Computed volume per atom and maximum zone-centre phonon frequency without LO shift for crystals that contain tantalum

For 14 crystals that contain tantalum, the volume per atom and maximum zone-centre phonon frequency without LO shift were computed with PET-OMat-S in UPET, and the results appear in the table.

| crystal | structure | volume per atom (Å³) | max. phonon at Γ, no LO shift (cm⁻¹) |
|---|---|---|---|
| TiTaCoRu | Pmmm | 14.757 | 265.9 |
| Ta2SiGe3 | Amm2 | 16.053 | 276.6 |
| Ta6AlNi | Pm-3 | 17.008 | 301.9 |
| TaNbP2 | P4/mmm | 16.328 | 338.7 |
| TaAl3Ni2 | P4/mmm | 13.566 | 341.9 |
| Zr2TaP3 | I4/mmm | 17.656 | 358.0 |
| SrTaSeO2 | P4/mmm | 17.613 | 452.1 |
| TaNbCrN3 | P3m1 | 10.146 | 541.5 |
| TiTaPb2O6 | Pmm2 | 13.213 | 604.2 |
| HfTaNbC3 | I4mm | 11.686 | 623.7 |
| Ta2GeSnO8 | P-4m2 | 11.434 | 665.6 |
| TaSiC2 | P-6m2 | 12.048 | 710.3 |
| Li2TaSbO6 | R-3 | 10.796 | 831.2 |
| TaSi4C5 | Cm | 11.240 | 837.8 |

Where the volume per atom was larger, the maximum zone-centre phonon frequency without LO shift was usually lower. The tendency did not hold for Zr2TaP3 and TiTaCoRu. Although Zr2TaP3 had the larger volume per atom, 17.656 Å³ against 14.757 Å³, its maximum zone-centre phonon frequency without LO shift was higher (358.0 cm⁻¹ against 265.9 cm⁻¹). The 3 crystals that contain carbon had a mean maximum zone-centre phonon frequency without LO shift of 723.9 cm⁻¹, the rest one of 452.5 cm⁻¹.

Not all of these crystals were necessarily makeable, and calculations like these could not tell. Some existed only on paper.